## Exercise: comparing density of states near the Fermi level and maximum shift of a host atom across aluminium vacancies

The table below lists the density of states near the Fermi level and maximum shift of a host atom of 7 aluminium vacancies, all calculated with PBEsol in the unnamed plane-wave code.

```
crystal	crystal structure	defect	DOS within 0.4 eV of the Fermi level (states/eV per atom)	max. shift of a host atom (Å)
AlGa	Pm	Al vacancy (next to 8 Al and 4 Ga), cell of 31 atoms	0.364	0.14
Al3GaSbN3	–	Al vacancy (site 3 of 3), sheet, cell of 31 atoms	0.289	0.62
AlRu	CsCl type	Al vacancy, cell of 31 atoms	0.828	0.07
Al6CoNiCu2	P3m1	Al vacancy (next to 6 Al, 3 Co and 3 Cu), cell of 29 atoms	0.317	0.11
Al4CuPt	R-3m	Al vacancy (4-fold site), cell of 23 atoms	0.332	0.05
Al5Rh2	P6_3/mmc	Al vacancy (next to 8 Al and 4 Rh), cell of 27 atoms	0.310	0.13
Zr2Al4C5	R-3m	Al vacancy (site 1 of 2), cell of 43 atoms	0.122	0.48
```

Crystals with a higher density of states near the Fermi level mostly have a smaller maximum shift of a host atom. A case that runs against it is the Al vacancy in AlGa, whose density of states near the Fermi level of 0.364 states/eV per atom exceeds the 0.317 states/eV per atom of the Al vacancy in Al6CoNiCu2, while its maximum shift of a host atom of 0.14 Å is larger than the value for the Al vacancy in Al6CoNiCu2, 0.11 Å. The maximum shift of a host atom ranges from 0.05 Å for the Al vacancy in Al4CuPt up to 0.62 Å for the Al vacancy in Al3GaSbN3.